The table covers 13 crystals that contain aluminium. Its columns give the formation energy, density and volume per atom, computed with PET-OMAD-S in UPET. Unlike the other values, the mean atomic mass is simply worked out from the formula.

| crystal | structure | formation energy (eV/atom) | density (g/cm³) | volume per atom (Å³) | mean atomic mass (u) |
|---|---|---|---|---|---|
| AlB2PN2 | Imm2 | -0.75 | 2.304 | 12.922 | 18 |
| Al2GaIn2N5 | R3m | -0.62 | 5.579 | 12.602 | 42 |
| Zr3Al4C6 | R-3m | -0.49 | 4.824 | 12.012 | 35 |
| Mg2AlGaAu4 | P-3m1 | -0.49 | 10.943 | 17.701 | 117 |
| AlAuSe2 | I-42d | -0.42 | 6.638 | 23.884 | 95 |
| Al2Ga2As3N | P-4m2 | -0.40 | 4.774 | 18.791 | 54 |
| Al2GaAs3 | Cc | -0.39 | 4.219 | 22.859 | 58 |
| AlInAsP | Pmm2 | -0.33 | 4.279 | 24.029 | 62 |
| Al3GaP2N2 | I4/mmm | -0.14 | 3.943 | 12.667 | 30 |
| Al2BiP | R3m | -0.11 | 4.780 | 25.526 | 73 |
| AlIn5B2P8 | Pm | -0.07 | 4.351 | 20.765 | 54 |
| AlSi | Cmmm | 0.19 | 2.980 | 15.342 | 28 |
| NbAl2Si5C4 | P3m1 | 0.23 | 4.129 | 11.239 | 28 |

Compare the volume per atom with the mean atomic mass. In most cases the crystal whose volume per atom is larger also has the higher mean atomic mass. AlB2PN2 and Zr3Al4C6 break the pattern. With 12.922 Å³ against 12.012 Å³, AlB2PN2 has the larger volume per atom. Its mean atomic mass of 18 u is lower than the 35 u of Zr3Al4C6. The same happens with Al2GaAs3 and Mg2AlGaAu4. Of the two, Al2GaAs3 has the larger volume per atom: 22.859 Å³ as against 17.701 Å³. But the mean atomic mass of Al2GaAs3 is lower than that of Mg2AlGaAu4, at 58 u as against 117 u. The volume per atom ranges from 11.239 Å³ for NbAl2Si5C4 to 25.526 Å³ for Al2BiP. Split the table in two. The 3 crystals that contain arsenic have a mean volume per atom of 21.893 Å³. The others have a mean of 16.466 Å³.